**Calculated density, formation energy, volume per atom and minimum direct gap of crystals of space group R3m that contain tellurium**

The table below lists the density, formation energy, volume per atom and minimum direct gap of 9 crystals of space group R3m that contain tellurium, all calculated with WC in SIESTA 5.4.2.

| crystal | density (g/cm³) | formation energy (eV/atom) | volume per atom (Å³) | minimum direct gap (eV) |
|---|---|---|---|---|
| Mg2Cd3Te5 | 5.0 | -0.52 | 34.2 | 1.1 |
| ZnCd4Te4Se | 5.8 | -0.29 | 31.4 | 0.5 |
| Zn2Cd3Te5 | 5.7 | -0.29 | 32.1 | 0.7 |
| Zn2TeS | 5.0 | -0.43 | 24.1 | 0.3 |
| GeSnTeSe | 6.1 | -0.30 | 27.3 | 0.3 |
| Ge4SnTe4S | 5.9 | -0.19 | 26.6 | 0.5 |
| ZnCdTeSe | 5.6 | -0.43 | 28.5 | 0.7 |
| GeTe | 6.2 | -0.12 | 27.0 | 0.6 |
| MgSnTeSe | 5.4 | -0.72 | 26.8 | 0.7 |

The mean density is 6.1 g/cm³ among the 3 crystals that contain germanium and 5.4 g/cm³ among the rest. If you sort by formation energy, you will see the density climb along with it for most of the crystals, though not for every one. For ZnCd4Te4Se and GeSnTeSe the rule breaks down. The formation energy is -0.29 eV/atom for ZnCd4Te4Se and -0.30 eV/atom for GeSnTeSe, while the density is 5.8 g/cm³ for ZnCd4Te4Se and 6.1 g/cm³ for GeSnTeSe, so the density of ZnCd4Te4Se is lower.